### Minimum direct gap, ionisation energy and electron affinity of films with (11-20) faces that contain arsenic

For 7 films with (11-20) faces that contain arsenic I calculated the minimum direct gap, ionisation energy and electron affinity with optB88-vdW, running the calculations in CP2K 2026.2. The table lists the results. I took the crystal structures as relaxed with PBEsol and did not relax them again.

| crystal | crystal structure | film | minimum direct gap (eV) | ionisation energy (eV) | electron affinity (eV) |
|---|---|---|---|---|---|
| Ga3SbAs2(11-20) | P3m1 | 4.1 Å | 1.6 | 5.15 | 3.907 |
| AlInSbAs(11-20) | R3m | 8.6 Å | 1.1 | 5.04 | 4.104 |
| Ga3In2As5(11-20) | R3m | 6.2 Å | 0.7 | 4.98 | 4.635 |
| AlGa4As3P2(11-20) | R3m | 5.9 Å | 0.5 | 5.36 | 5.032 |
| AlTlAsP(11-20) | P3m1 | 8.2 Å | 1.2 | 5.54 | 4.360 |
| Ga5As4P(11-20) | R3m | 7.9 Å | 1.3 | 5.16 | 4.141 |
| Al2SbAs(11-20) | R3m | 10.5 Å | 1.1 | 5.21 | 4.604 |

The electron affinity is largest for AlGa4As3P2(11-20), at 5.032 eV, and smallest for Ga3SbAs2(11-20), at 3.907 eV. Most crystals with a larger electron affinity come out with a smaller minimum direct gap. Compare AlTlAsP(11-20) with AlInSbAs(11-20). With 4.360 eV against 4.104 eV, AlTlAsP(11-20) has a larger electron affinity, yet its minimum direct gap of 1.2 eV is larger than the 1.1 eV of AlInSbAs(11-20). Averaged over the 3 crystals that contain antimony, the electron affinity is 4.205 eV. For the rest it is 4.542 eV.